Calculated heat capacity at 300 K, Grüneisen parameter and density of states at the Fermi level for crystals of two elements

Using VASP 6.6.1 with PBEsol, we computed the heat capacity at 300 K, Grüneisen parameter and density of states at the Fermi level of 10 crystals of two elements. The results are listed in the table.

```
crystal            isobaric heat capacity at 300 K (J/(K·mol of atoms))  Grüneisen parameter at 300 K  DOS at the Fermi level (states/eV per atom)
VN (WC type)                                                         16                          1.50                                         0.14
TaC (zinc blende)                                                    18                          0.54                                         0.36
TiN (P6_3/mmc)                                                       19                          1.25                                         0.59
MoP (NiAs type)                                                      22                          1.74                                         0.44
VMn (CsCl type)                                                      22                          1.60                                         0.29
PtSi (Pnma)                                                          23                          2.00                                         0.22
TiAg (P4/nmm)                                                        24                          1.74                                         0.58
TaMo (Cmmm)                                                          24                          1.69                                         0.65
NiS (rock salt)                                                      24                          2.14                                         0.65
ScNi (CsCl type)                                                     24                          1.65                                         0.66
```

Crystals with a higher heat capacity at 300 K tended to have a larger Grüneisen parameter as well. An exception to this was TaMo: its heat capacity at 300 K (24 J/(K·mol of atoms)) was higher than that of PtSi (23 J/(K·mol of atoms)), but its Grüneisen parameter (1.69) was smaller than that of PtSi (2.00).